Here we compare 8 single layers. For each one the table gives the electron affinity and mean nearest-neighbour distance. The values come from PBE+D3(BJ) calculations in GPAW 26.7.0.

| crystal | electron affinity (eV) | mean nearest-neighbour distance (Å) |
|---|---|---|
| GaInTeSe | 4.1 | 2.6349 |
| Pt2Se3S | 4.5 | 2.4595 |
| ZrCl2 | 3.0 | 2.5944 |
| NbAlBr2N2 | 4.4 | 2.1897 |
| PtSeS | 4.4 | 2.4444 |
| VS2 | 5.9 | 2.3556 |
| GeSn3Se8 | 5.4 | 2.6588 |
| ScSbTe2Se | 4.6 | 2.8770 |

We find no clear link between the mean nearest-neighbour distance and the electron affinity in these crystals. ScSbTe2Se has the largest mean nearest-neighbour distance in the table, at 2.8770 Å. NbAlBr2N2 has the smallest, at 2.1897 Å. GaInTeSe and GeSn3Se8 match closely in mean nearest-neighbour distance, at 2.6349 Å and 2.6588 Å. In electron affinity they differ clearly, with 4.1 eV and 5.4 eV.